A table of basal-plane thermal expansion coefficient at 300 K and estimated Vickers hardness for crystals that contain gallium

Here we look at 10 crystals that contain gallium. For each one, PET-OMAD-S calculations in UPET gave the basal-plane thermal expansion coefficient at 300 K and estimated Vickers hardness shown in the table.

```json
[
  {"crystal": "GaN", "structure": "wurtzite", "basal-plane thermal expansion coefficient at 300 K (×10⁻⁶/K)": 3.84, "estimated Vickers hardness (GPa)": 15.5},
  {"crystal": "GaInN2", "structure": "R3m", "basal-plane thermal expansion coefficient at 300 K (×10⁻⁶/K)": 4.99, "estimated Vickers hardness (GPa)": 10.2},
  {"crystal": "Al2GaP3", "structure": "P3m1", "basal-plane thermal expansion coefficient at 300 K (×10⁻⁶/K)": 2.80, "estimated Vickers hardness (GPa)": 6.5},
  {"crystal": "Ga2AsP", "structure": "P3m1", "basal-plane thermal expansion coefficient at 300 K (×10⁻⁶/K)": 4.14, "estimated Vickers hardness (GPa)": 6.1},
  {"crystal": "GaAlP2", "structure": "R3m", "basal-plane thermal expansion coefficient at 300 K (×10⁻⁶/K)": 3.97, "estimated Vickers hardness (GPa)": 5.9},
  {"crystal": "GaAlAs2", "structure": "R3m", "basal-plane thermal expansion coefficient at 300 K (×10⁻⁶/K)": 5.59, "estimated Vickers hardness (GPa)": 5.6},
  {"crystal": "GaInP2", "structure": "R3m", "basal-plane thermal expansion coefficient at 300 K (×10⁻⁶/K)": 3.36, "estimated Vickers hardness (GPa)": 5.1},
  {"crystal": "GaIn2P3", "structure": "P3m1", "basal-plane thermal expansion coefficient at 300 K (×10⁻⁶/K)": 2.59, "estimated Vickers hardness (GPa)": 5.1},
  {"crystal": "GaInAs2", "structure": "R3m", "basal-plane thermal expansion coefficient at 300 K (×10⁻⁶/K)": 2.89, "estimated Vickers hardness (GPa)": 4.4},
  {"crystal": "GaSb", "structure": "R-3m", "basal-plane thermal expansion coefficient at 300 K (×10⁻⁶/K)": 15.06, "estimated Vickers hardness (GPa)": 3.5}
]
```

GaSb has the largest basal-plane thermal expansion coefficient at 300 K, 15.06 ×10⁻⁶/K, and GaIn2P3 the smallest, 2.59 ×10⁻⁶/K. Knowing the basal-plane thermal expansion coefficient at 300 K of a crystal here tells you little about its estimated Vickers hardness.